## Results for formation energy, density and mean nearest-neighbour distance of crystals of two elements

Calculated values of the formation energy, density and mean nearest-neighbour distance are given below for 10 crystals of two elements. They were obtained with MACE-MPA-0, using MACE.

```
crystal             formation energy (eV/atom)  density (g/cm³)  mean nearest-neighbour distance (Å)
HfTa (C2/m)                              0.108             14.8                                2.857
TiTa3 (R-3m)                             0.045             13.7                                2.850
ZnAu (NiAs type)                        -0.158             11.4                                2.681
Cr3Ge (Cu3Au type)                       0.144              7.7                                2.593
CdS (P6_3mc)                            -0.648              4.6                                2.575
CoCu (P2/m)                              0.148              8.9                                2.464
PdSi (P4/nmm)                           -0.497              7.9                                2.458
SnC (WC type)                            1.539              7.8                                2.417
Si4Ge (R-3m)                             0.008              2.9                                2.373
CuO (wurtzite)                          -0.571              5.7                                1.955
```

The mean nearest-neighbour distance tends to be larger where the density is higher. An exception is provided by SnC and CdS. The density is higher for SnC, at 7.8 g/cm³ compared with 4.6 g/cm³, yet the mean nearest-neighbour distance of SnC is smaller, at 2.417 Å compared with 2.575 Å. CoCu and Cr3Ge constitute a further case in which the tendency is not obeyed. Despite the higher density of CoCu (8.9 g/cm³, as against 7.7 g/cm³), the mean nearest-neighbour distance calculated for CoCu, 2.464 Å, is smaller than the 2.593 Å of Cr3Ge. Of all entries, the mean nearest-neighbour distance of HfTa is the largest, with 2.857 Å. The mean nearest-neighbour distance of CuO is the smallest, with 1.955 Å.